Computed mean nearest-neighbour distance, minimum direct gap and density of crystals that contain hydrogen

The table lists the mean nearest-neighbour distance, minimum direct gap and density of 8 crystals that contain hydrogen, calculated with PBE in GPAW. Calculations with PBE usually yield volumes slightly above measured values, and densities slightly below them.

| crystal | mean nearest-neighbour distance (Å) | minimum direct gap (eV) | density (g/cm³) |
|---|---|---|---|
| TaHO2 (P4/mmm) | 1.9273 | 1.53 | 6.150 |
| CuH (wurtzite) | 1.7454 | 1.55 | 6.543 |
| SrReH9 (P6_3/mmc) | 1.7778 | 3.68 | 4.660 |
| LiMgH3 (R3c) | 1.9245 | 4.33 | 1.204 |
| CaH2 (Pnma) | 2.2910 | 3.74 | 1.962 |
| BaH2 (fluorite) | 2.7497 | 2.10 | 3.614 |
| KH3F4 (R-3c) | 1.2692 | 7.30 | 1.891 |
| CsAlH4 (Pnma) | 1.8792 | 5.06 | 2.263 |

The density mostly decreases as the minimum direct gap increases. The trend does not hold for CuH and TaHO2. Although the minimum direct gap of CuH is larger (1.55 eV compared with 1.53 eV), its density is higher, at 6.543 g/cm³ against 6.150 g/cm³. Values of the minimum direct gap lie between 1.53 eV, for TaHO2, and 7.30 eV, for KH3F4.